Computed volume per atom, maximum zone-centre phonon frequency without LO shift, elastic constant C11 and Young's modulus for crystals that contain hafnium

For 11 crystals that contain hafnium, the table gives the volume per atom, maximum zone-centre phonon frequency without LO shift, elastic constant C11 and Young's modulus obtained from LDA calculations in GPAW.

```
crystal,volume per atom (Å³),"max. phonon at Γ, no LO shift (cm⁻¹)",C11 (GPa),Young's modulus (GPa)
HfSiC2 (P3m1),12.72,792.7,298.9,172.9
HfSeS (P3m1),22.03,305.7,139.1,69.0
HfPtSi (half-Heusler),18.01,267.4,255.5,193.0
HfAlAu (half-Heusler),19.61,265.4,213.2,171.7
HfNiGe (half-Heusler),15.73,255.5,294.0,241.4
HfRhAs (half-Heusler),17.78,220.7,238.9,167.2
HfSe2 (CdI2 type),23.23,220.0,122.8,66.3
HfPdGe (half-Heusler),18.13,212.8,216.6,167.1
HfPdPb (half-Heusler),20.88,184.9,199.7,149.7
HfRu (CsCl type),16.10,172.8,415.7,272.0
HfInAg2 (Heusler),17.94,142.9,146.8,85.6
```

Of all entries, HfRu shows the highest Young's modulus and HfSe2 the lowest, with 272.0 GPa and 66.3 GPa respectively. Where the Young's modulus is higher, the elastic constant C11 is usually higher too. The tendency does not hold for HfPtSi and HfSiC2. Of the two, HfPtSi has the higher Young's modulus (193.0 GPa against 172.9 GPa), while its elastic constant C11 is lower: 255.5 GPa against 298.9 GPa.